Films with (010) faces: minimum direct gap and ionisation energy

Listed here are 14 films with (010) faces and their minimum direct gap and ionisation energy, each value calculated by GPAW 26.7.0 with PBE0@PBE. Geometries come from an earlier relaxation with PBEsol.

| crystal | crystal structure | film | minimum direct gap (eV) | ionisation energy (eV) |
|---|---|---|---|---|
| TaAlO4(010) | Pbcn | 11.3 Å | 6.133 | 8.723 |
| CaZnF4(010) | Cmmm | 3.5 Å | 6.703 | 8.912 |
| Cs2Te(010) | Pnma | 8.6 Å | 2.822 | 4.020 |
| ZnCd3HgTe5(010) | Cm | 6.8 Å | 2.793 | 5.976 |
| YIn2N3(010) | Immm | 4.8 Å | 2.026 | 4.966 |
| HfO2(010) | P2_1/c | 10.3 Å | 4.010 | 5.238 |
| ZrHfO4(010) | Pc | 5.2 Å | 6.538 | 8.923 |
| CsI3(010) | Pnma | 13.6 Å | 3.459 | 6.715 |
| AlHO2(010) | Pnma | 4.3 Å | 6.532 | 10.322 |
| YNbO4(010) | P2/c | 10.8 Å | 6.055 | 8.651 |
| MgCd3O4(010) | Amm2 | 13.0 Å | 2.279 | 7.060 |
| Zn2SeS(010) | Cm | 3.9 Å | 4.758 | 7.289 |
| GaAlAs2(010) | Pmc2_1 | 6.9 Å | 2.763 | 5.894 |
| HfSnS4(010) | Pc | 12.6 Å | 2.229 | 7.037 |

CaZnF4(010) has the largest minimum direct gap at 6.703 eV. YIn2N3(010) has the smallest minimum direct gap at 2.026 eV. On the whole, ionisation energy follows minimum direct gap: the larger the minimum direct gap, the higher the ionisation energy, with exceptions. One exception: the minimum direct gap of HfO2(010) is larger than that of MgCd3O4(010), 4.010 eV against 2.279 eV, yet its ionisation energy, 5.238 eV, is lower than 7.060 eV. A further exception is Cs2Te(010) versus HfSnS4(010). Despite the larger minimum direct gap of Cs2Te(010), 2.822 eV against 2.229 eV, its ionisation energy is lower, 4.020 eV against 7.037 eV. Mean minimum direct gap: 5.258 eV for the 6 crystals that contain oxygen, 3.444 eV for the others.